**Computed electron affinity, band gap and ionisation energy for a set of films with (010) faces**

In this example we consider 6 films with (010) faces. For each of them the electron affinity, band gap and ionisation energy were calculated at the HSE06 level using VASP, and the results are collected in the following table. Before these calculations were made, the structures were relaxed with PBE.

```
crystal         crystal structure                    film  electron affinity (eV)  band gap (eV)  ionisation energy (eV)
KScBr4(010)                  Cmmm                  21.2 Å                   3.830           3.76                   7.587
AlInCu2O4(010)               C2/m                   7.7 Å                   4.121           1.29                   5.409
HfPbS3(010)                  Pnma                   5.7 Å                   3.773           2.60                   6.375
Si2SeC2O7(010)                  –  8 Å, Se at the surface                   3.191           3.58                   6.768
ScInS3(010)                    Cm                   7.6 Å                   4.521           2.53                   7.051
Y3Sc2InN6(010)                  –   7 Å, Y at the surface                   2.080           1.86                   3.941
```

There is a general tendency for the band gap to be larger where the ionisation energy is higher. The tendency does not hold for every pair. Compare AlInCu2O4(010) and Y3Sc2InN6(010): AlInCu2O4(010) has the higher ionisation energy (5.409 eV against 3.941 eV), while its band gap is smaller (1.29 eV against 1.86 eV). Among these crystals, the ionisation energy is highest for KScBr4(010) and lowest for Y3Sc2InN6(010), with values of 7.587 eV and 3.941 eV respectively. It is useful to divide the table into two groups. For the 3 crystals that contain indium, the mean ionisation energy is 5.467 eV. For the other crystals it is 6.910 eV.